Below are the change in volume per atom, distance to the site's neighbours and density of states near the Fermi level of 10 point defects in crystals that contain rhodium. Each value comes from an r2SCAN calculation carried out in VASP 6.6.1.

| crystal | crystal structure | defect | change in volume (%) | mean distance to neighbours (Å) | DOS within 0.4 eV of the Fermi level (states/eV per atom) |
|---|---|---|---|---|---|
| Li2GaRh | F-43m | Au-doped, cell of 32 atoms | 1.8 | 2.651 | 0.332 |
| LiAl2Rh | Heusler | Cd-doped, cell of 32 atoms | 1.6 | 2.663 | 0.357 |
| LaRhSi3 | I4mm | 16.7% Ga | 1.7 | 2.665 | 0.307 |
| Rh | fcc | Ir-doped, cell of 27 atoms | 0.1 | 2.686 | 1.343 |
| LaRhGe3 | I4mm | Sn-doped, cell of 25 atoms | 1.7 | 2.696 | 0.303 |
| Ti2Rh | I4/mcm | 12.5% Ag | 0.2 | 2.714 | 1.422 |
| Al3NiPtRh | P4mm | Ge-doped, cell of 24 atoms | 0.5 | 2.796 | 0.389 |
| CaRh2 | cubic Laves | Cd-doped, cell of 24 atoms | −0.9 | 3.080 | 0.907 |
| YRh2 | cubic Laves | 12.5% La | 0.9 | 3.181 | 0.665 |
| BaRh2As2 | I4/mmm | Sr-doped, cell of 25 atoms | −1.2 | 3.689 | 0.655 |

Among these crystals, Sn-doped LaRhGe3 has the lowest density of states near the Fermi level, 0.303 states/eV per atom, and Ti2Rh with 12.5% Ag the highest, 1.422 states/eV per atom. The change in volume per atom and the density of states near the Fermi level largely run against each other: a larger change in volume per atom usually comes with a lower density of states near the Fermi level. One exception is Ti2Rh with 12.5% Ag, which has a larger change in volume per atom than Sr-doped BaRh2As2 (0.2 % against −1.2 %) but a higher density of states near the Fermi level (1.422 states/eV per atom against 0.655 states/eV per atom).